### Calculated density and minimum optical phonon frequency for crystals of space group P4/mmm that contain oxygen

Below are the density and minimum optical phonon frequency of 12 crystals of space group P4/mmm that contain oxygen. Each value was computed with PET-MAD-S 1.6 in UPET 0.3.1.

| crystal | density (g/cm³) | min. optical phonon at Γ (cm⁻¹) |
|---|---|---|
| GaPb2SbO6 | 9.3 | -54.9 |
| NbInPb2O6 | 8.6 | -223.7 |
| SrTi2PbO6 | 6.7 | -139.0 |
| TaO2F | 6.4 | -104.8 |
| W2SeO9 | 6.3 | -263.5 |
| Ba2SrPbO | 6.2 | 53.8 |
| W2SO9 | 6.1 | -707.0 |
| LiInO | 5.8 | 145.9 |
| BaSrZr2O6 | 5.8 | -30.8 |
| K2ZrWO6 | 5.6 | -247.2 |
| MoTe3O12 | 5.1 | -203.7 |
| MoS2O9 | 3.8 | -593.0 |

Here the density and the minimum optical phonon frequency do not vary together in any recognizable way. Averaged over the 3 crystals that contain tungsten, the minimum optical phonon frequency is -405.9 cm⁻¹, compared with -127.8 cm⁻¹ for the rest. No crystal in the table exceeds the minimum optical phonon frequency of LiInO, which is 145.9 cm⁻¹, and none falls below that of W2SO9, which is -707.0 cm⁻¹. Where a phonon frequency in the table is negative, it is to be read as imaginary, and the structure is then not stable in this form. These calculations say nothing about whether each crystal can be made. Some of the crystals exist only on paper.